# The distance to the site's neighbours and change in volume per atom of nitrogen-doped crystals

The table lists 7 nitrogen-doped crystals with their distance to the site's neighbours and change in volume per atom. All values were calculated with CHGNet 0.3.0 in the chgnet package.

| crystal | crystal structure | defect | mean distance to neighbours (Å) | change in volume (%) |
|---|---|---|---|---|
| TiO2 | P4_2/mnm | N-doped, cell of 24 atoms | 1.939 | 0.639 |
| MgO | rock salt | N-doped, cell of 54 atoms | 2.111 | 0.338 |
| Al2CO | P-6m2 | N-doped, cell of 32 atoms | 2.020 | -0.133 |
| B4C | R-3m | N-doped, cell of 60 atoms | 1.320 | -0.206 |
| TaSi4C5 | P3m1 | N-doped, cell of 40 atoms | 1.956 | -0.240 |
| MnP2O6 | P-31m | N-doped, cell of 27 atoms | 1.712 | -0.718 |
| AlGa2In3P6 | Cm | N-doped, cell of 36 atoms | 2.161 | -2.376 |

The change in volume per atom is largest for N-doped TiO2 (0.639 %) and smallest for N-doped AlGa2In3P6 (-2.376 %). No clear link between the distance to the site's neighbours and the change in volume per atom appears in these results. The 4 crystals that contain oxygen have a mean change in volume per atom of 0.032 %. The others have a mean of -0.941 %.